For 9 crystals that contain gold the density and mean nearest-neighbour distance were computed with PBEsol, using GPAW 26.7.0, and the results are listed below. Unlike the other columns, the mean atomic mass does not depend on the calculations. It is given by the formula.

| crystal | density (g/cm³) | mean nearest-neighbour distance (Å) | mean atomic mass (u) |
|---|---|---|---|
| AgAu7 (Pmmm) | 17.9 | 2.8860 | 185.8 |
| ZnAu (CsCl type) | 14.2 | 2.7142 | 131.2 |
| YNbCoAu (Amm2) | 10.0 | 2.6391 | 109.4 |
| In3Cu4Au (P-6m2) | 9.6 | 2.6178 | 99.5 |
| In2AuSn2 (Aea2) | 9.1 | 2.8272 | 132.8 |
| AuSn4 (Ccce) | 9.0 | 2.8598 | 134.4 |
| Li2AgAu (Heusler) | 8.9 | 2.6802 | 79.7 |
| La2Al6AuPt (Cm) | 6.8 | 2.6273 | 83.2 |
| AuAsP2Se7 (C2) | 5.1 | 2.2479 | 80.6 |

In most cases, a crystal whose mean atomic mass is higher also has a mean nearest-neighbour distance that is larger. An example that does not fit is In3Cu4Au against Li2AgAu: 99.5 u against 79.7 u in mean atomic mass, but 2.6178 Å against 2.6802 Å in mean nearest-neighbour distance, so the mean nearest-neighbour distance of In3Cu4Au is smaller. Of all the entries, AgAu7 comes out with the largest mean nearest-neighbour distance (2.8860 Å) and AuAsP2Se7 with the smallest (2.2479 Å).